Calculations with PET-OMat-S+D3(BJ), run in UPET, provide the elastic constant C13, elastic constant C11 and maximum zone-centre phonon frequency without LO shift of the 13 crystals of four elements below.

| crystal | C13 (GPa) | C11 (GPa) | max. phonon at Γ, no LO shift (cm⁻¹) |
|---|---|---|---|
| B4Sb2AsP (I-42m) | 69 | 222 | 710.4 |
| MnBi2Te2Se2 (R-3m) | 25 | 66 | 161.8 |
| Cu2SnPbSe4 (I-4) | 43 | 53 | 214.6 |
| LiGa2AgS4 (I-42m) | 46 | 78 | 430.5 |
| ZrSn2Se2S4 (P3m1) | 16 | 127 | 345.7 |
| CsRbSn2I6 (P4/mmm) | 5 | 43 | 118.1 |
| Ga3InTeSe3 (P3m1) | 13 | 69 | 286.8 |
| ZnCdNCl (P3m1) | 20 | 83 | 591.4 |
| YSc4Al2N7 (R3m) | 92 | 391 | 682.7 |
| ZrHfSnS6 (P3m1) | 11 | 137 | 360.6 |
| Cu2SiPbSe4 (I-4) | 49 | 63 | 364.8 |
| ZrHf2Se5S (P3m1) | 13 | 121 | 319.8 |
| Ga2CdSnAs4 (I-42m) | 49 | 79 | 239.0 |

YSc4Al2N7 shows the highest elastic constant C11 in the table, at 391 GPa, while CsRbSn2I6 shows the lowest elastic constant C11, at 43 GPa. Crystals with a higher maximum zone-centre phonon frequency without LO shift tend to have a higher elastic constant C11 as well, though not in every case. Compared with Ga2CdSnAs4, Cu2SiPbSe4 has a higher maximum zone-centre phonon frequency without LO shift (364.8 cm⁻¹ against 239.0 cm⁻¹) and still an elastic constant C11 that is lower (63 GPa against 79 GPa). Likewise, LiGa2AgS4 has a higher maximum zone-centre phonon frequency without LO shift than ZrSn2Se2S4 (430.5 cm⁻¹ against 345.7 cm⁻¹) and still a lower elastic constant C11 (78 GPa against 127 GPa).